Each row gives one of 10 crystals with the spinel structure. The columns hold the volume per atom and formation energy, as calculated with SevenNet-0 in SevenNet.

```
crystal  volume per atom (Å³)  formation energy (eV/atom)
Sc2CdS4                  22.7                      −1.582
Cr2CdS4                  19.7                      −0.727
LiMn2S4                  17.1                      −0.741
Cr2FeS4                  16.9                      −0.591
Co2CuS4                  15.2                      −0.429
MgIn2O4                  13.3                      −1.907
CaRh2O4                  12.9                      −1.383
MgGa2O4                  10.8                      −2.166
ZnAl2O4                   9.8                      −2.658
MgAl2O4                   9.7                      −3.015
```

The volume per atom ranges from 9.7 Å³ for MgAl2O4 to 22.7 Å³ for Sc2CdS4. Where the volume per atom is larger, the formation energy is mostly higher too. Sc2CdS4 and Co2CuS4 do not fit the tendency. The volume per atom is 22.7 Å³ for Sc2CdS4 and 15.2 Å³ for Co2CuS4. The formation energy is −1.582 eV/atom for Sc2CdS4 and −0.429 eV/atom for Co2CuS4, so the formation energy of Sc2CdS4 is lower. In the series MgAl2O4 9.7 Å³, MgGa2O4 10.8 Å³, MgIn2O4 13.3 Å³, one element moves down its group of the periodic table. The volume per atom rises at each step.